**Calculated distance to the site's neighbours, change in volume per atom and density of states near the Fermi level of point defects in crystals that contain tin**

For each of 16 point defects in crystals that contain tin, the workflow calculated the distance to the site's neighbours, change in volume per atom and density of states near the Fermi level with PBEsol, using the unnamed code. The results are collected in the following table.

```
crystal	crystal structure	defect	mean distance to neighbours (Å)	change in volume (%)	DOS within 0.4 eV of the Fermi level (states/eV per atom)
ZrHfSn	P-62m	Nb-doped, cell of 27 atoms	2.7929	-0.6	0.6
Ge5Sn7	Cm	14.3% As	2.5850	-2.2	0.3
GaCu6Sn	P-6m2	Hg-doped, cell of 48 atoms	2.7214	0.9	0.3
CuAuSn8	C222	12.5% Sb	2.9522	0.2	0.4
AuSn	NiAs type	Sc-doped, cell of 32 atoms	2.9055	0.8	0.4
Si5Sn3	P1	As-doped, cell of 32 atoms	2.6198	0.7	0.2
In2AuSn2	C222	25% As	2.7824	-2.6	0.4
CuAg5Sn2	Pm	12.5% Pb	2.9795	0.8	0.3
Pd5SnP	P4/mmm	Ge-doped, cell of 28 atoms	2.7843	-1.0	0.4
NiCuPdSn	Pmmm	12.5% Ag	2.7322	0.6	0.5
Th2Sn3Bi3	R-3m	Sb-doped, cell of 32 atoms	3.3952	0.1	0.6
Sn	I4/mmm	12.5% Pb	3.3066	2.3	0.5
Ti2SnC	P6_3/mmc	In-doped, +1.6% biaxial strain in the (0001) plane, cell of 32 atoms	3.0731	0.3	0.5
Ge3Sn	Fmm2	Ga-doped, cell of 32 atoms	2.4743	-1.5	0.1
Si3Sn	Cm	Al-doped, cell of 24 atoms	2.5104	0.5	0.2
InNi3Sn2	P6/mmm	Pb-doped, cell of 36 atoms	2.6518	0.5	0.5
```

Among all entries, Sn with 12.5% Pb shows the largest change in volume per atom and In2AuSn2 with 25% As the smallest change in volume per atom, with values of 2.3 % and -2.6 % respectively. The values for change in volume per atom and distance to the site's neighbours appear unrelated in this table.